A data brief on crystals of space group Cmmm: maximum atomic spin moments

The maximum atomic spin moments shown for the following 9 crystals of space group Cmmm were obtained by calculation, with r2SCAN as the method and VASP as the code. The structures used here come from an earlier relaxation with PBEsol. The mean atomic mass comes from the formula of each crystal rather than from the calculations.

```
crystal      mean atomic mass (u)  max. spin moment of an atom (μB)
VGeO4                          31                             1.027
FeSiGe                         52                             1.484
V3WO8                          39                             1.628
LaCo4Ni                        72                             1.706
TaVSe2O2                       70                             1.843
HfNb2VO8                       45                             1.863
CoCu                           61                             1.869
Fe3Co2Pt                       80                             2.945
MnFe2Ni2Pt3                   109                             3.746
```

Crystals with a larger maximum atomic spin moment tend to have a higher mean atomic mass as well. Compare HfNb2VO8 with LaCo4Ni: the maximum atomic spin moment is 1.863 μB for HfNb2VO8 and 1.706 μB for LaCo4Ni, so HfNb2VO8 has the larger maximum atomic spin moment. Its mean atomic mass, however, is lower, 45 u against 72 u. Of the crystals listed, 3 contain iron. Their mean maximum atomic spin moment is 2.725 μB, compared with 1.656 μB for the others. The calculations do not settle whether these crystals can all be made, and some are purely hypothetical.